Point defects in crystals that contain oxygen: maximum atomic spin moment and maximum gap near the Fermi level

Calculations with AM05 in VASP gave the maximum atomic spin moment and maximum gap near the Fermi level of 11 point defects in crystals that contain oxygen, which are collected in this table. All crystals were taken in structures that had already been relaxed with HSE06.

| crystal | crystal structure | defect | max. spin moment of an atom (μB) | max. gap near the Fermi level (eV) |
|---|---|---|---|---|
| Y2O3 | C2/m | Nb-doped, cell of 30 atoms | 1.395 | 3.117 |
| Al2O3 | R-3c | Ag-doped, cell of 70 atoms | 0.740 | 4.161 |
| CaAl2O4 | P2_1/m | Sn-doped, cell of 28 atoms | 0.278 | 3.074 |
| ZrO2 | P4_2/nmc | Re-doped, cell of 48 atoms | 0.796 | 2.384 |
| In2Ge2O7 | C2/m | Bi-doped, cell of 33 atoms | 0.195 | 0.960 |
| LiO | P6_3/mmc | Zn-doped, cell of 72 atoms | 0.058 | 1.537 |
| MgO | rock salt | 3.7% Nb | 2.202 | 4.003 |
| HfO2 | Pca2_1 | 12.5% H | 0.191 | 2.817 |
| BeO | P4_2/mnm | P-doped, cell of 32 atoms | 0.334 | 3.750 |
| LiNbO3 | R3c | In-doped, cell of 40 atoms | 0.419 | 3.025 |
| SrCa4O5 | C2/m | P-doped, cell of 30 atoms | 0.312 | 2.090 |

Of the crystals in the table, Ag-doped Al2O3 had the largest maximum gap near the Fermi level, at 4.161 eV, and Bi-doped In2Ge2O7 the smallest, at 0.960 eV. Crystals with a larger maximum atomic spin moment mostly had a larger maximum gap near the Fermi level as well. One counterexample was Re-doped ZrO2, whose maximum atomic spin moment of 0.796 μB was larger than that of Sn-doped CaAl2O4, at 0.278 μB. Its maximum gap near the Fermi level, 2.384 eV, was nevertheless smaller than the 3.074 eV found for Sn-doped CaAl2O4.